Listed: density and lattice parameter a of 6 crystals of space group Fd-3m that contain oxygen, computed with LDA in VASP 6.6.1. The mean atomic mass column is fixed by composition and is not a result of the calculations.

\begin{tabular}{lrrr}
\hline
crystal & mean atomic mass (u) & density (g/cm³) & a (Å) \\
\hline
Ru2Bi2O7 & 67 & 9.248 & 10.170 \\
Y2Ti2O7 & 35 & 5.173 & 9.967 \\
As2O3 & 40 & 4.503 & 10.530 \\
Sb2O3 & 58 & 6.170 & 10.788 \\
Ti2Bi2O7 & 57 & 7.806 & 10.211 \\
SiO2 & 20 & 1.985 & 7.380 \\
\hline
\end{tabular}

Of all entries, Ru2Bi2O7 has the highest density (9.248 g/cm³) and SiO2 the lowest (1.985 g/cm³). Where the density is higher, the mean atomic mass is usually higher as well. Against this trend, the mean atomic mass of Y2Ti2O7 (35 u) is lower than that of As2O3 (40 u), even though the density of Y2Ti2O7 (5.173 g/cm³) is higher than that of As2O3 (4.503 g/cm³). As2O3 is less dense than Y2Ti2O7, although its atoms are heavier. This is explained by the room they take up: the volume per atom is 14.59 Å³ for As2O3 against 11.25 Å³ for Y2Ti2O7. Density is mean atomic mass divided by volume per atom.